Crystals that contain hafnium: effective hole masses

For 18 crystals that contain hafnium, the table lists effective hole masses as calculated at the PBE level in CP2K 2026.2. Structural relaxation was done separately, with PBE+D3(BJ), before these runs. The mean atomic mass needs no calculation. I derived it from the formula of each crystal.

```
crystal        structure  hole mass (mₑ)  mean atomic mass (u)
ZrHfI8                P2            0.65                 128.5
HfTiI8                C2            0.63                 124.2
Hf3Sn3TeSe5S6       P31m            0.31                  89.2
Hf2SeS3             P3m1            0.30                  88.7
Hf4SeS7               Pm            0.34                  84.8
HfPt2S6             C2/m            1.06                  84.6
Hf2BrN2Cl            R3m            1.13                  83.4
ZrHfSe2S2             Cm            0.29                  82.0
Hf2SnS6            P-3m1            0.71                  74.2
ZrHf3S8             P2/m            0.67                  73.6
ZrHf2S6             C2/m            0.66                  71.2
ZrHf2S6              R-3            0.66                  71.2
Hf3TiS8             P2/m            0.59                  70.0
Zr2Hf3S10           C2/m            0.67                  69.2
Zr2HfSeS5           P3m1            0.30                  66.7
ZrHfS4              C2/m            0.65                  66.3
ZrHf2TiS8           P2/m            0.58                  62.7
HfSb2H2O6          P-3m1            2.17                  47.3
```

The effective hole mass and the mean atomic mass do not follow each other in any clear way here. ZrHfI8 and ZrHf2S6 (C2/m) have nearly the same effective hole mass (0.65 mₑ and 0.66 mₑ) but clearly different mean atomic mass (128.5 u and 71.2 u).